Calculations with AM05 in SIESTA gave the electron affinity and surface energy of the 6 films with (110) faces listed here.

| crystal | crystal structure | film | electron affinity (eV) | surface energy (J/m²) |
|---|---|---|---|---|
| Li2ClF(110) | P4/mmm | 7.1 Å | 0.5 | −0.035 |
| Ba2PtH6(110) | Cmce | 8.2 Å | 1.3 | 0.531 |
| GaAs(110) | zinc blende | 22.0 Å | 4.0 | 0.660 |
| MgF2(110) | rutile | 16.4 Å | 2.7 | 0.682 |
| ZrNF(110) | half-Heusler | 5.5 Å | 2.2 | 1.177 |
| InN(110) | zinc blende | 5.4 Å | 4.4 | 1.398 |

A larger electron affinity generally went together with a higher surface energy. One exception was GaAs(110): its electron affinity was larger than that of ZrNF(110) (4.0 eV against 2.2 eV), yet its surface energy was lower (0.660 J/m² against 1.177 J/m²). Of the entries, 3 contain fluorine. Their mean electron affinity was 1.8 eV, compared with 3.2 eV for the others.